For 15 point defects in crystals that contain nitrogen, density of states near the Fermi level, distance to the site's neighbours, substitution energy and change in volume per atom were calculated with PBEsol in VASP. The table sums up what came out.

<table>
<tr><th>crystal</th><th>crystal structure</th><th>defect</th><th>DOS within 0.4 eV of the Fermi level (states/eV per atom)</th><th>mean distance to neighbours (Å)</th><th>substitution energy (eV)</th><th>change in volume (%)</th></tr>
<tr><td>Hf2TiN3</td><td>Immm</td><td>Cl-doped, cell of 30 atoms</td><td>0.40</td><td>2.445</td><td>4.90</td><td>3.129</td></tr>
<tr><td>HfTiN2</td><td>P4/mmm</td><td>Bi-doped, cell of 32 atoms</td><td>0.37</td><td>2.290</td><td>8.55</td><td>3.034</td></tr>
<tr><td>HfN</td><td>rock salt</td><td>S-doped, cell of 32 atoms</td><td>0.29</td><td>2.429</td><td>3.08</td><td>3.026</td></tr>
<tr><td>WMoN2</td><td>Pmm2</td><td>Sb-doped, cell of 32 atoms</td><td>0.48</td><td>2.368</td><td>3.18</td><td>3.024</td></tr>
<tr><td>TaNb3N4</td><td>P-6m2</td><td>S-doped, cell of 32 atoms</td><td>0.11</td><td>2.326</td><td>2.29</td><td>2.643</td></tr>
<tr><td>TaMoN2</td><td>P-3m1</td><td>S-doped, cell of 36 atoms</td><td>0.40</td><td>2.331</td><td>2.06</td><td>2.427</td></tr>
<tr><td>ZrTi2N3</td><td>I4/mmm</td><td>Na-doped, cell of 30 atoms</td><td>0.35</td><td>2.272</td><td>2.75</td><td>0.897</td></tr>
<tr><td>Hf2CN</td><td>R-3m</td><td>B-doped, cell of 28 atoms</td><td>0.22</td><td>2.295</td><td>1.06</td><td>0.821</td></tr>
<tr><td>Zr2CN</td><td>R-3m</td><td>B-doped, cell of 28 atoms</td><td>0.25</td><td>2.337</td><td>0.99</td><td>0.813</td></tr>
<tr><td>Hf2TiCN2</td><td>P-3m1</td><td>Zr-doped, cell of 24 atoms</td><td>0.33</td><td>2.274</td><td>0.20</td><td>0.428</td></tr>
<tr><td>TaN</td><td>P-62m</td><td>C-doped, cell of 36 atoms</td><td>0.09</td><td>2.132</td><td>1.60</td><td>0.272</td></tr>
<tr><td>ZrN</td><td>rock salt</td><td>O-doped, cell of 32 atoms</td><td>0.31</td><td>2.360</td><td>-1.42</td><td>0.112</td></tr>
<tr><td>NbN</td><td>WC type</td><td>O-doped, cell of 36 atoms</td><td>0.10</td><td>2.236</td><td>-1.01</td><td>0.106</td></tr>
<tr><td>Nb2MoN3</td><td>P-6m2</td><td>Ta-doped, cell of 24 atoms</td><td>0.31</td><td>2.200</td><td>0.08</td><td>0.040</td></tr>
<tr><td>ScTiN2</td><td>P4/mmm</td><td>Al-doped, cell of 32 atoms</td><td>0.27</td><td>2.070</td><td>1.81</td><td>-1.603</td></tr>
</table>

Sorting by change in volume per atom mostly sorts by distance to the site's neighbours as well: crystals with a larger change in volume per atom generally show a larger distance to the site's neighbours. The trend breaks for Bi-doped HfTiN2 and O-doped ZrN. With 3.034 % against 0.112 %, the change in volume per atom of Bi-doped HfTiN2 is larger, while its distance to the site's neighbours of 2.290 Å is smaller than the 2.360 Å of O-doped ZrN. Of all the crystals listed, Cl-doped Hf2TiN3 has the largest distance to the site's neighbours (2.445 Å) and Al-doped ScTiN2 the smallest (2.070 Å).